**Crystals of space group P4/nmm and their minimum direct gaps**

Calculations with GPAW at the LDA level furnish the minimum direct gaps of the 7 crystals of space group P4/nmm collected in the following table. All structures had been relaxed beforehand at the r2SCAN+rVV10 level. The mean atomic mass is not a result of the calculations but follows directly from the chemical formula.

```
crystal  minimum direct gap (eV)  mean atomic mass (u)
ZnSe                        1.50                    72
CdGeO2                      1.66                    54
MgSnO2                      1.83                    44
Pb2SeS                      0.16                   131
GeO                         1.65                    44
MgSnS2                      0.97                    52
MgSnSe2                     0.53                    75
```

A larger minimum direct gap tends to go with a lower mean atomic mass in this table. Compare ZnSe with MgSnS2. With 1.50 eV against 0.97 eV, ZnSe has a larger minimum direct gap, yet its mean atomic mass of 72 u is higher than the 52 u of MgSnS2. Averaged over the 3 crystals that contain oxygen, the minimum direct gap is 1.71 eV, compared with 0.79 eV for the others.